The values in the table come from LDA calculations in SIESTA 5.4.2 and give the work function and net spin moment per atom of 14 films that contain cobalt. A relaxation with PBEsol provides the crystal structures used here.

```
crystal	crystal structure	film	work function (eV)	net moment per atom (μB)
Fe2Co(100)	Fmmm	5.6 Å	3.9	2.34
FeCo2Ni(110)	P4/mmm	3.5 Å	4.7	1.79
FeCoNi(100)	I4mm	3.7 Å	4.2	1.78
Co3Pd(100)	Imm2	7.7 Å	4.4	1.43
Co4NiPd2(100)	–	10 Å, Ni at the surface	4.4	1.18
CoNi(11-20)	R-3m	7.3 Å	4.5	1.17
MnCoP(010)	Pnma	5.1 Å	4.6	0.99
CoNi3(0001)	P6_3/mmc	6.0 Å	5.3	0.96
Co3B(100)	Pnma	7.6 Å	4.9	0.84
CoPtRh2(001)	–	8 Å, Pt at the surface	5.5	0.65
Co2B(101)	I4/mcm	6.4 Å	4.8	0.64
CoRu(11-20)	R-3m	6.4 Å	4.6	0.61
AlCo2Cu2(110)	Imm2	8.3 Å	4.9	0.52
CoRuSiGe(001)	P2_1	4.7 Å	4.9	0.22
```

The work function is largest for CoPtRh2(001), at 5.5 eV, and smallest for Fe2Co(100), at 3.9 eV. Crystals with a larger net spin moment per atom tend to have a smaller work function, though the relation is not strict. Compared with CoRu(11-20), CoNi3(0001) has a larger net spin moment per atom, 0.96 μB against 0.61 μB, but a work function that is larger, 5.3 eV against 4.6 eV.